Results for crystals of three elements: maximum atomic spin moments

The table lists the maximum atomic spin moments of 15 crystals of three elements, calculated with RPBE in Quantum ESPRESSO 7.5. Structure relaxation had been done earlier with PBE. Mean atomic masses were taken from the chemical formulas, not from the calculations.

```
crystal          structure  max. spin moment of an atom (μB)  mean atomic mass (u)
MnCdSe2               R-3m                              4.30                 81.32
MnCdTe2               R-3m                              4.22                105.64
MnAgP                P-62m                              4.00                 64.59
TiMnO3                 R-3                              3.98                 30.16
TiFeO3                 R-3                              3.41                 30.34
CrAuTe2              P-3m1                              3.27                126.04
MnNiP                P-62m                              2.46                 48.20
ScMn6Ge6            P6/mmm                              2.07                 62.34
CoNiCu2               P4mm                              1.76                 61.18
SrRuO3    cubic perovskite                              1.08                 47.34
LiIrF6                 R-3                              0.90                 39.14
TiVO4                 Imm2                              0.80                 27.13
Co6WMo               P-6m2                              0.36                 79.17
TiCoGe               P-62m                              0.23                 59.81
HgRu3C               Pm-3m                              0.18                103.16
```

Across the entries, the maximum atomic spin moment and the mean atomic mass varied without a clear pattern between them. Across the table, the maximum atomic spin moment ranged from 0.18 μB for HgRu3C to 4.30 μB for MnCdSe2.